Band gaps of crystals of space group P3m1

Calculations with GLLB-SC in GPAW 26.7.0 give the band gaps of the 10 crystals of space group P3m1 listed here. Structural relaxation was done beforehand with HSE06, a different method from that of the calculations themselves. Mean atomic masses are given for reference. They follow from the chemical formulas and are not results of the calculations.

```
crystal,band gap (eV),mean atomic mass (u)
MgSnPbSe3,0.61,97.9
AlInAs2,1.32,72.9
AgGaS2,1.82,60.4
B2SbAs,0.89,54.6
SiGe,0.85,50.4
MgCdS2,3.63,50.2
AlAgS2,3.15,49.7
GaBN2,5.11,27.1
ScBN2,3.95,20.9
SiC,3.03,20.0
```

On the whole, the crystals whose band gap is larger are those whose mean atomic mass is lower. The trend does not hold everywhere. Compared with SiGe, AlInAs2 has a larger band gap (1.32 eV against 0.85 eV), but its mean atomic mass is higher (72.9 u against 50.4 u). The largest band gap in the table belongs to GaBN2 (5.11 eV), the smallest to MgSnPbSe3 (0.61 eV).